## Computed formation energy and lattice parameter a: crystals of space group I-4m2 that contain platinum

We calculated the formation energy and lattice parameter a for 10 crystals of space group I-4m2 that contain platinum and collected the results in the table below. The method was SevenNet-l3i5, and the program was SevenNet 0.13.0. Note for beginners: the mean atomic mass was obtained from the chemical formula alone, not from the calculations.

| crystal | formation energy (eV/atom) | a (Å) | mean atomic mass (u) |
|---|---|---|---|
| CuPtTeS | 0.03 | 5.381 | 105 |
| Co2PtIr | −0.04 | 3.736 | 126 |
| CoCuPt2 | −0.08 | 3.738 | 128 |
| CoNiPt2 | −0.10 | 3.763 | 127 |
| NiPtGe | −0.29 | 3.862 | 109 |
| AlCuPt2 | −0.60 | 3.737 | 120 |
| CeGa3Pt | −0.69 | 4.261 | 109 |
| YGa3Pt | −0.69 | 4.121 | 99 |
| SmGa3Pt | −0.72 | 4.177 | 111 |
| PrGa3Pt | −0.73 | 4.242 | 109 |

The lattice parameter a was largest for CuPtTeS at 5.381 Å and smallest for Co2PtIr at 3.736 Å. Next we compared the lattice parameter a with the mean atomic mass. Crystals with a larger lattice parameter a mostly had a lower mean atomic mass, though not in every case.

Not all crystals followed this. Compared with YGa3Pt, CeGa3Pt had a larger lattice parameter a, 4.261 Å against 4.121 Å, and still a higher mean atomic mass, 109 u against 99 u. The mean lattice parameter a was 3.746 Å for the 3 crystals that contain cobalt and 4.254 Å for all the others.